# Data on crystals that contain antimony: longitudinal speed of sound, elastic constant C13, minimum direct gap and elastic constant C11

Below are the longitudinal speed of sound, elastic constant C13, minimum direct gap and elastic constant C11 of 8 crystals that contain antimony. All values come from PBEsol calculations run in VASP.

| crystal | structure | longitudinal speed of sound (km/s) | C13 (GPa) | minimum direct gap (eV) | C11 (GPa) |
|---|---|---|---|---|---|
| Li2TaSbO6 | R3 | 6.565 | 97.57 | 3.52 | 260.8 |
| YSbO4 | I4_1/amd | 6.055 | 92.44 | 2.38 | 216.0 |
| AlB2SbP2 | P3m1 | 7.267 | 48.36 | 0.53 | 204.2 |
| AlGa2Sb2P | I-4m2 | 4.728 | 43.97 | 0.52 | 112.0 |
| GaAlSb2 | I-42d | 4.362 | 38.84 | 0.73 | 80.7 |
| AlIn3Sb3P | R3m | 3.955 | 28.09 | 0.23 | 86.0 |
| LiMgSb | P6_3mc | 3.970 | 16.85 | 1.32 | 69.5 |
| CsMgSb | P4/nmm | 2.880 | 11.54 | 0.84 | 47.3 |

Of all entries, AlB2SbP2 has the highest longitudinal speed of sound (7.267 km/s) and CsMgSb the lowest (2.880 km/s). A higher elastic constant C13 is, as a rule, accompanied by a higher longitudinal speed of sound. Compare Li2TaSbO6 and AlB2SbP2: the elastic constant C13 is 97.57 GPa for Li2TaSbO6 and 48.36 GPa for AlB2SbP2, while the longitudinal speed of sound is 6.565 km/s and 7.267 km/s. So the crystal with the higher elastic constant C13 here has the lower longitudinal speed of sound.